Calculated minimum direct gaps of crystals of space group P3m1 that contain chlorine

The table below lists the minimum direct gaps of 11 crystals of space group P3m1 that contain chlorine, as they were calculated with LDA in FLEUR MaX-R8.1. The calculations started from structures that had already been relaxed with PBE+D3(BJ). The mean atomic mass was not a result of the calculations. It followed directly from the formula.

| crystal | mean atomic mass (u) | minimum direct gap (eV) |
|---|---|---|
| Li2CuBr2Cl | 45.45 | 2.1 |
| NaInCl4 | 46.60 | 0.4 |
| Na2CuBr2Cl | 50.80 | 1.4 |
| CuAsPCl | 51.22 | 0.6 |
| CuSbPCl | 62.93 | 0.8 |
| Sc2Te2ICl | 84.58 | 1.3 |
| CuBiPCl | 84.74 | 1.0 |
| As2Te2ICl | 94.57 | 0.8 |
| Ag4I3Cl | 105.95 | 0.9 |
| Sb2Te2ICl | 110.18 | 0.6 |
| Bi2Te2ICl | 139.25 | 0.9 |

Of all the crystals listed, Li2CuBr2Cl had the largest minimum direct gap and NaInCl4 the smallest. The mean atomic mass and the minimum direct gap did not show any clear connection here.

The series As2Te2ICl 0.8 eV, Sb2Te2ICl 0.6 eV, Bi2Te2ICl 0.9 eV, in which one element moved down its group, showed no steady trend in the minimum direct gap. The mean atomic mass of Na2CuBr2Cl, 50.80 u, lay close to that of CuAsPCl, 51.22 u. Their minimum direct gap, on the other hand, was clearly different: 1.4 eV against 0.6 eV.